**Computed elastic constant C13 and Debye temperature for crystals that contain magnesium**

Below are 13 crystals that contain magnesium with their elastic constant C13 and Debye temperature. The values come from calculations with PBEsol, run in Quantum ESPRESSO. The mean atomic mass needs no calculation. The formula alone fixes it.

```
crystal            C13 (GPa)  mean atomic mass (u)  elastic Debye temperature (K)
MgZn2SeS2 (I-4m2)       56.4                    50                         309.94
MgCd2Te3 (I-4m2)        34.6                   105                         164.95
MgHgSe2 (P3m1)          34.9                    96                         170.46
K2MgI4 (I4/mmm)          9.2                    87                         120.11
MgScGaO4 (R3m)         115.0                    29                         592.07
Mg2ZnO3 (I4/mmm)       112.4                    27                         733.70
MgGeAs2 (I-42d)         47.4                    62                         279.11
SrMg2N2 (P-3m1)         53.5                    33                         596.42
BaMg2As2 (P-3m1)        27.4                    67                         317.57
MgBeCdS3 (P3m1)         47.2                    40                         301.05
NaMgAs (P4/nmm)         19.8                    41                         310.05
MgBeO2 (P3m1)          101.3                    16                         680.77
Mg2TeSe (I-42d)         36.6                    64                         207.96
```

Where the mean atomic mass is higher, the elastic constant C13 is mostly lower. Not every pair fits. For MgHgSe2 the mean atomic mass is 96 u, for NaMgAs it is 41 u, so MgHgSe2 has the higher mean atomic mass. Its elastic constant C13, 34.9 GPa, is still higher than that of NaMgAs, 19.8 GPa. The 3 crystals that contain oxygen have a mean elastic constant C13 of 109.6 GPa. The rest average 36.7 GPa.